This table collects the calculated volume per atom and minimum direct gap of 14 crystals of space group P4/mmm that contain oxygen. All values come from PBEsol calculations carried out in Quantum ESPRESSO.

\begin{tabular}{lrr}
\hline
crystal & volume per atom (Å³) & minimum direct gap (eV) \\
\hline
SrCaO2 & 15.295 & 3.240 \\
LaYSc2O6 & 12.754 & 2.521 \\
SrHfSnPbO6 & 13.683 & 2.464 \\
Sr3Ti2SnO9 & 12.341 & 2.263 \\
Ca2SO & 18.418 & 2.189 \\
SrNb2O6 & 13.621 & 2.095 \\
CaTi2PbO6 & 11.694 & 2.089 \\
Ba2SrTi3O9 & 12.325 & 1.988 \\
Rb2Zr2O5 & 16.416 & 1.941 \\
YBi2IO4 & 18.010 & 1.882 \\
ZrTi2Pb3O9 & 12.788 & 1.640 \\
Sr2LiAuO4 & 13.658 & 1.334 \\
Sr2ScNbO6 & 13.147 & 0.909 \\
SrTiAl2O6 & 9.810 & 0.892 \\
\hline
\end{tabular}

Judged from this table, volume per atom and minimum direct gap are not related in any obvious manner. With volumes per atom of 13.683 Å³ and 13.658 Å³, SrHfSnPbO6 and Sr2LiAuO4 are hardly distinguishable by volume per atom, yet the minimum direct gap is 2.464 eV for the one and 1.334 eV for the other. The 3 crystals that contain calcium have a mean minimum direct gap of 2.506 eV, against 1.812 eV for the rest.

It should be borne in mind that calculations such as these do not establish whether the crystals can be made. Several exist only on paper.